Below are minimum optical phonon frequency and mean nearest-neighbour distance of 12 crystals that contain tantalum. We calculated them with VASP at the PBE level.

\begin{tabular}{lrr}
\hline
crystal & min. optical phonon at Γ (cm⁻¹) & mean nearest-neighbour distance (Å) \\
\hline
TaNb3Ru4 (Cmmm) & 37.49 & 2.687 \\
LiTaO3 (R-3c) & -159.40 & 1.990 \\
Na2TaNbO6 (Pmm2) & -82.14 & 2.067 \\
TaSbO5 (I4mm) & -148.00 & 1.914 \\
TaCu (P4/nmm) & 106.85 & 2.665 \\
Ta2Ir (I4/mcm) & 87.26 & 2.697 \\
LuTaS2 (P-6m2) & -31.14 & 2.544 \\
TaSe4 (P4/mcc) & 89.69 & 2.614 \\
TaSbO5 (C2/m) & -28.24 & 1.948 \\
HfTaN2 (P-6m2) & 113.87 & 2.228 \\
TaAl (WC type) & 168.67 & 2.871 \\
TaAl2 (fluorite) & 227.98 & 2.713 \\
\hline
\end{tabular}

In this table, mean nearest-neighbour distance and minimum optical phonon frequency tend to rise together. TaNb3Ru4 and HfTaN2 go against this tendency. TaNb3Ru4 has the larger mean nearest-neighbour distance (2.687 Å against 2.228 Å), but its minimum optical phonon frequency is lower (37.49 cm⁻¹ against 113.87 cm⁻¹). The mean nearest-neighbour distance of TaNb3Ru4 (2.687 Å) is close to that of TaAl2 (2.713 Å). The minimum optical phonon frequency, however, is 37.49 cm⁻¹ for TaNb3Ru4 and 227.98 cm⁻¹ for TaAl2.

The table follows the usual convention of writing imaginary phonon frequencies as negative values. A structure with such a frequency is not stable in this form.